Values of minimum direct gaps in a set of crystals of space group R-3

For 12 crystals of space group R-3, the minimum direct gaps were calculated with WC using FLEUR, and the results are collected below. The structures had been relaxed with r2SCAN before these calculations. The mean atomic mass is taken from the formulas. It is not an output of the calculations.

| crystal | mean atomic mass (u) | minimum direct gap (eV) |
|---|---|---|
| SrTiO3 | 36.7 | 3.71 |
| La2O3 | 65.2 | 3.78 |
| GaInO3 | 46.5 | 1.85 |
| C | 12.0 | 4.72 |
| RbPF6 | 28.8 | 7.65 |
| MgSiO3 | 20.1 | 6.28 |
| LiSbO3 | 35.3 | 3.32 |
| RbAsF6 | 34.3 | 5.76 |
| KNbO3 | 36.0 | 4.05 |
| LiNbO3 | 29.6 | 3.97 |
| NaNbO3 | 32.8 | 4.13 |
| CdSnO3 | 55.8 | 1.22 |

In most cases, the larger the minimum direct gap, the lower the mean atomic mass. Exceptions exist. One is La2O3, whose minimum direct gap of 3.78 eV is larger than the 1.85 eV of GaInO3, while its mean atomic mass of 65.2 u is higher than the 46.5 u of GaInO3. Here the minimum direct gap does not rise or fall monotonically along the group: LiNbO3 3.97 eV, NaNbO3 4.13 eV, KNbO3 4.05 eV.